Calculated values of band gap and maximum zone-centre phonon frequency without LO shift for crystals that contain germanium

The band gap and maximum zone-centre phonon frequency without LO shift of 8 crystals that contain germanium were computed at the PBE level with VASP. The table below gives the results.

| crystal | structure | band gap (eV) | max. phonon at Γ, no LO shift (cm⁻¹) |
|---|---|---|---|
| TaGe | NiAs type | 0.0 | 273.68 |
| MgZn2GeO4 | P3m1 | 1.0 | 537.79 |
| HfGeN2 | R-3m | 0.2 | 555.35 |
| ZrTiGe2O6 | P4mm | 1.7 | 827.40 |
| GeO2 | P6_322 | 3.1 | 1025.24 |
| ZrHfGe2O8 | C222 | 2.8 | 814.19 |
| SiGe3 | P-3m1 | 0.2 | 379.99 |
| Rb2PtGe2 | P-3m1 | 0.0 | 380.16 |

Averaged over the 4 crystals that contain oxygen, the band gap was 2.1 eV, against 0.1 eV for the rest. Crystals with a higher maximum zone-centre phonon frequency without LO shift mostly had a larger band gap as well. Against this, HfGeN2 had a higher maximum zone-centre phonon frequency without LO shift than MgZn2GeO4 (555.35 cm⁻¹ and 537.79 cm⁻¹), while its band gap was smaller (0.2 eV and 1.0 eV).